The table below lists the minimum direct gaps of 9 crystals with the cubic perovskite structure, calculated at the revTPSS level with VASP 6.6.1. The crystal structures used in these calculations had previously been relaxed at the PBEsol level. The mean atomic mass requires no calculation, as it is fixed by the chemical formula.

| crystal | mean atomic mass (u) | minimum direct gap (eV) |
|---|---|---|
| LaAlO3 | 42.8 | 3.6 |
| SnPbO3 | 74.8 | 2.8 |
| CaTiO3 | 27.2 | 2.5 |
| HfPbO3 | 86.7 | 2.4 |
| PbZrO3 | 69.3 | 2.4 |
| PbTiO3 | 60.6 | 1.6 |
| CsPbI3 | 144.2 | 1.4 |
| NaPbI3 | 122.2 | 1.3 |
| TlPbI3 | 158.5 | 1.2 |

The minimum direct gap ranges from 1.2 eV for TlPbI3 to 3.6 eV for LaAlO3. The minimum direct gap tends to decrease as the mean atomic mass increases, so that crystals whose mean atomic mass is higher mostly show a smaller minimum direct gap. For SnPbO3 and PbTiO3 the tendency does not hold. With 74.8 u, the mean atomic mass of SnPbO3 is higher than the 60.6 u of PbTiO3, yet its minimum direct gap, 2.8 eV, is larger than 1.6 eV. Averaged over the 6 crystals that contain oxygen, the minimum direct gap is 2.5 eV, compared with 1.3 eV for the others.